Below are 6 films that contain tantalum with their density of states near the Fermi level and work function. Each value was calculated in SIESTA 5.4.2 with optB88-vdW. Structure relaxation was done with r2SCAN prior to the calculations listed here.

```
crystal,crystal structure,film,DOS within 0.2 eV of the Fermi level (states/eV per atom),work function (eV)
Ta8Co(110),I4/mmm,6.8 Å,1.15,4.6
TiTaC(11-20),P3m1,7.6 Å,0.76,3.1
Ta3WMo2(110),P4/mmm,9.0 Å,0.86,4.4
Ta2NbC3(10-10),P-3m1,8.2 Å,0.35,4.1
TaMoN(101),P4/nmm,5.7 Å,0.76,4.3
TaAlCu2(110),P4/mmm,10.1 Å,0.61,4.3
```

The largest work function belongs to Ta8Co(110) (4.6 eV). The smallest work function belongs to TiTaC(11-20) (3.1 eV). The table shows a trend. Where the work function is larger, the density of states near the Fermi level is mostly higher. One exception is TaAlCu2(110). It has a larger work function than TiTaC(11-20) (4.3 eV against 3.1 eV), but its density of states near the Fermi level is lower (0.61 states/eV per atom against 0.76 states/eV per atom).